# Computed volume per atom and density in crystals that contain copper

The table below lists the volume per atom and density of 17 crystals that contain copper, which I calculated with r2SCAN in GPAW 26.7.0.

| crystal | structure | volume per atom (Å³) | density (g/cm³) |
|---|---|---|---|
| Sc2CuAu | P4/mmm | 18.3 | 7.931 |
| InCuAu2Bi | P3m1 | 21.2 | 12.240 |
| In3CuAs2Se2 | P-4m2 | 26.5 | 5.606 |
| Cu5W | P6_322 | 12.4 | 11.158 |
| CdCu4HgSn2Te8 | Amm2 | 30.2 | 6.276 |
| Cu5AuSn4Bi2 | Cm | 20.4 | 9.560 |
| LaAl8Cu4 | I4/mmm | 15.6 | 5.001 |
| AlCuS2 | Pmn2_1 | 18.6 | 3.446 |
| HfCu2P2 | P-3m1 | 15.3 | 7.972 |
| CuAuSn2 | P3m1 | 20.8 | 9.947 |
| GaCuSiSe4 | Ama2 | 23.4 | 4.831 |
| Cu3AsSe2S2 | Cmm2 | 19.8 | 5.109 |
| InCuO | P4_322 | 18.0 | 5.973 |
| TlCuSe2 | I-42d | 25.7 | 6.878 |
| ZnCuTeS | R3m | 22.1 | 5.413 |
| NaCu4SeS3 | P3m1 | 17.5 | 4.771 |
| InCuAu2Sb | P3m1 | 20.5 | 11.250 |

Here volume per atom and density do not follow each other in any obvious way. The density follows from two numbers, the mean atomic mass in u and the volume per atom in Å³. Their ratio times 1.6605 is the density in g/cm³. The volume per atom ranges from 12.4 Å³ for Cu5W up to 30.2 Å³ for CdCu4HgSn2Te8. A near match in volume per atom, 18.3 Å³ for Sc2CuAu and 18.6 Å³ for AlCuS2, does not carry over to the density, which is 7.931 g/cm³ and 3.446 g/cm³. The mean volume per atom is 23.8 Å³ for the 3 crystals that contain tin and 19.6 Å³ for all others.